Crystals that contain magnesium: band gaps

Table lists 11 crystals that contain magnesium with band gaps, calculated with DSH in VASP 6.6.1. Before the runs, all structures had been relaxed with r2SCAN. Mean atomic mass: taken from the formula, not computed.

| crystal | structure | mean atomic mass (u) | band gap (eV) |
|---|---|---|---|
| MgCN2 | R-3m | 16 | 6.5 |
| MgSO4 | Cmcm | 20 | 10.5 |
| MgO | rock salt | 20 | 8.3 |
| MgSiP2 | I-42d | 29 | 2.2 |
| MgZn2O3 | P3m1 | 34 | 4.5 |
| MgZnS2 | R3m | 38 | 4.4 |
| Mg5Se4S | Immm | 47 | 3.1 |
| MgZnSe2 | R3m | 62 | 3.3 |
| Mg2TeSe | I-42d | 64 | 3.9 |
| MgZnTeSe | Cc | 74 | 3.2 |
| MgZnTe2 | R3m | 86 | 2.7 |

Where the band gap is larger, the mean atomic mass is mostly lower. Exception: Mg2TeSe has the larger band gap (3.9 eV vs 2.2 eV for MgSiP2), but its mean atomic mass is higher (64 u vs 29 u). The 3 crystals that contain oxygen average 7.8 eV in band gap. The others average 3.7 eV.